Below are the mean nearest-neighbour distance and formation energy for 8 crystals that contain tantalum. I computed every value with BEEF-vdW in VASP.

| crystal | structure | mean nearest-neighbour distance (Å) | formation energy (eV/atom) |
|---|---|---|---|
| TaV3O10 | P1 | 1.75 | -2.40 |
| ScTaSn2O6 | Fm-3m | 2.19 | -2.32 |
| Sc2TaN3O | Immm | 1.96 | -1.47 |
| HfTa3CN3 | Pm-3m | 2.23 | -0.97 |
| HfTa3Si2 | Fmm2 | 2.63 | -0.60 |
| TaMoSi | P-62m | 2.57 | -0.53 |
| TaVGe | P4/nmm | 2.59 | -0.34 |
| Ta3SiGe4 | P-43m | 2.49 | 0.91 |

Ta3SiGe4 has the highest formation energy in the table (0.91 eV/atom), and TaV3O10 has the lowest formation energy (-2.40 eV/atom). Where the formation energy is higher, the mean nearest-neighbour distance is usually larger too. The rule is not strict. Ta3SiGe4 and HfTa3Si2 do not fit the trend: formation energy 0.91 eV/atom against -0.60 eV/atom, yet mean nearest-neighbour distance 2.49 Å against 2.63 Å, so the mean nearest-neighbour distance of Ta3SiGe4 is smaller. Taking only the 3 crystals that contain oxygen, I get a mean formation energy of -2.06 eV/atom. The others give -0.31 eV/atom.